# Data brief: mean nearest-neighbour distance, lattice parameter c and density of crystals of space group P6_3/mmc that contain antimony

Below are mean nearest-neighbour distance, lattice parameter c and density of 6 crystals of space group P6_3/mmc that contain antimony. None of the values is measured. They were computed in SIESTA 5.4.2 with vdW-DF-cx. Mean atomic mass is derived from the formula. It is not an output of the calculations.

| crystal | mean atomic mass (u) | mean nearest-neighbour distance (Å) | c (Å) | density (g/cm³) |
|---|---|---|---|---|
| Na3Sb | 47.68 | 3.1405 | 9.5575 | 2.6 |
| K3Sb | 59.76 | 3.5162 | 10.6675 | 2.3 |
| MgCuSb | 69.87 | 2.7273 | 7.3395 | 5.7 |
| CaCuSb | 75.13 | 2.7964 | 7.9474 | 5.5 |
| SrCuSb | 90.98 | 2.8641 | 8.5982 | 6.0 |
| BaCuSb | 107.55 | 2.9394 | 9.2757 | 6.3 |

Sorted by mean nearest-neighbour distance, the crystals stand in exactly the same order as sorted by lattice parameter c. There is no exception.